This page collects 15 crystals that contain caesium together with their refractive index, static permittivity, minimum direct gap and maximum zone-centre phonon frequency without LO shift, which we calculated with PBEsol using Quantum ESPRESSO 7.5.

```
crystal            structure  long-wavelength refractive index  static relative permittivity  minimum direct gap (eV)  max. phonon at Γ, no LO shift (cm⁻¹)
CsNbF6                   R-3                              1.49                           6.8                    5.660                                   656
Cs3AlF6                Fm-3m                              1.53                          12.7                    6.489                                   559
CsKCl2                  Cmcm                              1.59                           9.0                    4.573                                   189
CsCdF3      cubic perovskite                              1.64                           9.9                    4.368                                   375
Cs2InAgF6              Fm-3m                              1.65                           9.7                    1.915                                   472
Cs2NaAlCl6             Fm-3m                              1.72                           7.4                    4.065                                   337
Cs2YAgCl6              Fm-3m                              1.82                          11.5                    4.050                                   296
CsAlO2                 Fd-3m                              1.82                          15.7                    4.406                                   903
Cs4SeS4                P-43m                              2.10                          13.4                    1.587                                   281
Cs2AgBiCl6             Fm-3m                              2.12                          13.6                    2.654                                   274
Cs2SeBr6               Fm-3m                              2.13                           8.2                    2.038                                   219
CsLiTe                P4/nmm                              2.20                           8.8                    2.260                                   311
Cs2AgSbBr6             Fm-3m                              2.47                          14.8                    1.841                                   173
CsAu               CsCl type                              2.50                           9.7                    1.309                                    60
CsAg2PS4               I-42m                              2.53                           9.7                    1.772                                   513
```

Looking at the minimum direct gap, the values span from 1.309 eV for CsAu to 6.489 eV for Cs3AlF6. The refractive index and the minimum direct gap broadly move in opposite directions here, with a higher refractive index typically paired with a smaller minimum direct gap. The tendency does not hold for Cs2AgBiCl6 and Cs2InAgF6. Although the refractive index of Cs2AgBiCl6 is higher (2.12 against 1.65), its minimum direct gap is larger than that of Cs2InAgF6 (2.654 eV against 1.915 eV). A further exception is found in CsLiTe and Cs4SeS4, where CsLiTe has the higher refractive index of the two (2.20 versus 2.10) while its minimum direct gap (2.260 eV) is larger than that of Cs4SeS4 (1.587 eV). The 3 crystals that contain aluminium have a mean minimum direct gap of 4.987 eV, while the others average 2.836 eV.